Crystals that contain tellurium: calculated density and mean nearest-neighbour distance

The following table gives density and mean nearest-neighbour distance for 19 crystals that contain tellurium. The values were obtained with rev-vdW-DF2, as implemented in Quantum ESPRESSO. The column with the mean atomic mass follows from the formula alone.

```
crystal,density (g/cm³),mean nearest-neighbour distance (Å),mean atomic mass (u)
Ta2NbReTe8 (P3m1),8.6,2.7790,138
PdWTe4 (P-3m1),8.4,2.7364,133
NbWTe4 (Cm),8.4,2.7530,131
Pd2TeSe3 (P2_1),7.5,2.5746,96
Mo2Te3Se (P-3m1),7.4,2.6769,109
Mo4Te7S (P3m1),7.4,2.6886,109
TiPd4Te6Se4 (P3m1),7.3,2.6608,104
Bi3SbTe4Se2 (Pm),7.3,3.0392,142
Ge2Bi4Te5Se3 (R3m),7.2,2.9664,133
BiSbTe3 (P2_1/m),7.0,3.0426,143
VMo3Te6S2 (Pmm2),6.8,2.6034,97
InTe (rock salt),6.6,3.1194,121
SnTe2 (CdI2 type),6.6,3.0701,125
GeBiTe3 (R-3),6.6,2.7003,133
In2GeTe4 (R-3m),6.4,2.9306,116
Ti3MoTe4Se4 (P3m1),6.1,2.6475,89
GeTe (Pnma),6.1,2.9129,100
SiTe2 (Ibam),4.6,2.5507,94
MgSnTe2 (P-6m2),4.2,2.8516,100
```

Of the crystals listed, InTe has the largest mean nearest-neighbour distance (3.1194 Å) and SiTe2 the smallest (2.5507 Å). As a tendency, the mean nearest-neighbour distance is larger for the crystals with a higher mean atomic mass. Ta2NbReTe8 and InTe run against this tendency. The mean atomic mass is 138 u for Ta2NbReTe8 and 121 u for InTe, but the mean nearest-neighbour distance of Ta2NbReTe8, 2.7790 Å, is smaller than that of InTe, 3.1194 Å.